Densities of states near the Fermi level across crystals with the cubic Laves structure

The table lists the densities of states near the Fermi level of 8 crystals with the cubic Laves structure, calculated with PBE in GPAW 26.7.0. The structures used here are those obtained from an earlier relaxation with PBEsol. The mean atomic mass column follows from the formulas and is not an outcome of the calculations.

```
crystal  DOS within 0.2 eV of the Fermi level (states/eV per atom)  mean atomic mass (u)
TiCo2                                                         1.36                  55.2
CeMg2                                                         2.99                  62.9
TaFe2                                                         1.28                  97.5
NbRu2                                                         1.21                  98.3
HfZn2                                                         1.11                 103.1
TaRu2                                                         1.19                 127.7
CaIr2                                                         0.96                 141.5
NbOs2                                                         1.01                 157.8
```

The table shows density of states near the Fermi level and mean atomic mass moving in opposite directions: where the density of states near the Fermi level is higher, the mean atomic mass is mostly lower. The tendency does not hold for CeMg2 and TiCo2. Although CeMg2 has a higher density of states near the Fermi level (2.99 states/eV per atom, against 1.36 states/eV per atom for TiCo2), its mean atomic mass of 62.9 u is higher than the 55.2 u of TiCo2. In terms of density of states near the Fermi level, CeMg2 (2.99 states/eV per atom) and CaIr2 (0.96 states/eV per atom) mark the two ends of the range.